Calculations with TM in VASP 6.6.1 were carried out for 17 crystals of three elements. The table gives the resulting formation energy, net spin moment per atom and volume per atom.

| crystal | structure | formation energy (eV/atom) | net moment per atom (μB) | volume per atom (Å³) |
|---|---|---|---|---|
| Fe2RuSn | F-43m | -0.056 | 1.310 | 13.98 |
| Fe2CoSn | F-43m | -0.094 | 1.347 | 12.88 |
| Fe2IrSn | F-43m | -0.103 | 1.319 | 14.23 |
| Fe2NiSn | F-43m | -0.117 | 1.304 | 13.12 |
| MnAlCu2 | Heusler | -0.136 | 0.880 | 12.45 |
| NbCo2Pt | Heusler | -0.152 | 0.668 | 13.45 |
| Fe2PtSn | F-43m | -0.169 | 1.354 | 14.66 |
| MnAlCo2 | Heusler | -0.405 | 1.002 | 11.17 |
| MnAlNi2 | Heusler | -0.411 | 1.072 | 11.70 |
| SrNi2O6 | P-31m | -1.106 | 0.222 | 12.29 |
| SmAuO3 | cubic perovskite | -1.322 | 1.093 | 13.57 |
| SmCuO3 | cubic perovskite | -1.911 | 0.975 | 10.91 |
| RePbF6 | R-3m | -2.205 | 0.375 | 13.66 |
| MgVO3 | Cmcm | -2.588 | 0.200 | 13.99 |
| CaReF6 | R-3m | -2.708 | 0.375 | 12.53 |
| SrReF6 | R-3m | -2.803 | 0.375 | 13.38 |
| BaReF6 | R-3m | -2.852 | 0.375 | 14.65 |

A larger net spin moment per atom generally goes together with a higher formation energy in this table. SmAuO3 and NbCo2Pt run against this tendency. SmAuO3 has the larger net spin moment per atom of the two (1.093 μB against 0.668 μB), yet its formation energy is lower (-1.322 eV/atom against -0.152 eV/atom). Another exception concerns Fe2PtSn and Fe2RuSn. Of the two, Fe2PtSn has the larger net spin moment per atom, 1.354 μB as opposed to 1.310 μB. Its formation energy, however, is lower than that of Fe2RuSn, at -0.169 eV/atom against -0.056 eV/atom. Of the crystals in the table, Fe2PtSn has the largest net spin moment per atom (1.354 μB) and MgVO3 the smallest (0.200 μB). For the 5 entries that contain iron, the net spin moment per atom averages 1.327 μB. The remaining entries average 0.634 μB.